For 6 crystals with the half-Heusler structure, the lattice parameter a, effective electron mass and formation energy were computed at the AM05 level with VASP 6.6.1. The values are given in the table.

| crystal | a (Å) | electron mass (mₑ) | formation energy (eV/atom) |
|---|---|---|---|
| ThPtSn | 6.73 | 0.311 | −1.0470 |
| ThPdSn | 6.71 | 0.230 | −0.8751 |
| ZrPdGe | 6.09 | 0.683 | −0.8053 |
| HfPdGe | 6.05 | 0.641 | −0.7519 |
| TiPdGe | 5.88 | 1.135 | −0.6429 |
| HfNiSi | 5.71 | 0.598 | −0.8519 |

The calculations placed TiPdGe at the top of the range in effective electron mass, with 1.135 mₑ, and ThPdSn at the bottom, with 0.230 mₑ. Crystals with a larger effective electron mass mostly showed a higher formation energy as well. One deviation concerned ThPtSn and ThPdSn. Although ThPtSn had the larger effective electron mass, with 0.311 mₑ against 0.230 mₑ, its formation energy (−1.0470 eV/atom) was lower than that of ThPdSn (−0.8751 eV/atom). In the series TiPdGe 1.135 mₑ, ZrPdGe 0.683 mₑ, HfPdGe 0.641 mₑ, where only one element changed down its group, the effective electron mass dropped with each step. The 3 crystals that contain germanium had a mean effective electron mass of 0.820 mₑ, compared with 0.380 mₑ for the others.